Table: ionisation energy and band gap of films with (110) faces

Using VASP at the PBE level, we calculated the ionisation energy and band gap of 10 films with (110) faces. The values are listed below.

| crystal | crystal structure | film | ionisation energy (eV) | band gap (eV) |
|---|---|---|---|---|
| CsI(110) | – | 10 Å, Cs at the surface | 4.9 | 3.261 |
| ZnS(110) | zinc blende | 3.8 Å | 6.1 | 2.825 |
| KTlI2(110) | P4/mmm | 12.2 Å | 5.3 | 2.616 |
| Ca4ZnO5(110) | I4/m | 21.1 Å | 3.6 | 2.294 |
| SiGe(110) | zinc blende | 3.9 Å, H-capped | 5.0 | 2.149 |
| MgO(110) | rock salt | 7.5 Å | 4.6 | 1.856 |
| ZnTe(110) | zinc blende | 8.7 Å | 5.2 | 1.739 |
| Si(110) | diamond | 13.6 Å, H-capped | 4.7 | 0.934 |
| BP(110) | – | 10 Å, P at the surface | 5.6 | 0.502 |
| Ga5Bi2Sb3(110) | – | 11 Å, Bi at the surface | 4.1 | 0.308 |

ZnS(110) has the highest ionisation energy in the table, at 6.1 eV, whereas the lowest ionisation energy belongs to Ca4ZnO5(110), at 3.6 eV. The ionisation energy and the band gap do not appear to be related in any clear way for these crystals.